## Crystals that contain germanium: mean nearest-neighbour distance, effective hole mass and minimum optical phonon frequency

Here are mean nearest-neighbour distance, effective hole mass and minimum optical phonon frequency for 7 crystals that contain germanium. None of these are measured. They were calculated with PBEsol in the unnamed code.

```
crystal             mean nearest-neighbour distance (Å)  hole mass (mₑ)  min. optical phonon at Γ (cm⁻¹)
Si5Ge3 (Cm)                                       2.373             0.1                             75.5
HfGe5N8 (R-3m)                                    1.944             0.4                             77.4
Ti2Pt2SiGe (P-4m2)                                2.538             0.7                            112.9
Zr2TiGe3O9 (Amm2)                                 1.910             0.8                           −217.3
SiGeO4 (Cmmm)                                     1.808             1.3                            179.0
Si3GeO8 (Immm)                                    1.778             1.3                            198.7
HfGeO4 (Cmmm)                                     1.938             1.7                            128.8
```

The largest mean nearest-neighbour distance in the table belongs to Ti2Pt2SiGe. The smallest belongs to Si3GeO8. There is a tendency here. A larger mean nearest-neighbour distance mostly means a smaller effective hole mass. Compare HfGeO4 with SiGeO4. HfGeO4 has the larger mean nearest-neighbour distance: 1.938 Å against 1.808 Å. Its effective hole mass is larger, though: 1.7 mₑ against 1.3 mₑ. Zr2TiGe3O9 and HfGeO4 have nearly the same mean nearest-neighbour distance: 1.910 Å and 1.938 Å. Their effective hole mass differs clearly: 0.8 mₑ against 1.7 mₑ.

A negative frequency in this table is not a real negative value. It stands for an imaginary frequency. So the structure, in this form, is not stable.